The effective electron mass and band gap of crystals that contain germanium

The table below lists the effective electron mass and band gap of 8 crystals that contain germanium, all calculated with PBE in CP2K 2026.2. For the geometry, an earlier relaxation with LDA was used.

| crystal | structure | electron mass (mₑ) | band gap (eV) |
|---|---|---|---|
| TaAlSiGeO8 | I-4m2 | 0.97 | 3.932 |
| ZrGeO4 | P2_1 | 0.57 | 3.387 |
| SiGeN2O | Cc | 0.44 | 4.065 |
| ZrTiGe2O6 | P4mm | 0.43 | 1.421 |
| K2Ge2Se5 | C2/c | 0.39 | 1.217 |
| Hf2GeSnO8 | Immm | 0.35 | 2.206 |
| HfSiGeSnO8 | I-4m2 | 0.35 | 2.552 |
| In2Cd3GeO8 | Cm | 0.15 | 0.384 |

No crystal in the table exceeds the band gap of SiGeN2O, at 4.065 eV, and none falls below that of In2Cd3GeO8, at 0.384 eV. Here effective electron mass and band gap go hand in hand. Where the effective electron mass is larger, the band gap is usually larger too. The trend does not hold for ZrTiGe2O6 and HfSiGeSnO8. With 0.43 mₑ against 0.35 mₑ, ZrTiGe2O6 is the one whose effective electron mass is larger, but its band gap is smaller (1.421 eV against 2.552 eV). The 3 crystals that contain silicon have a mean band gap of 3.516 eV, compared with 1.723 eV for the rest. Measured band gaps are usually larger than those calculated with PBE.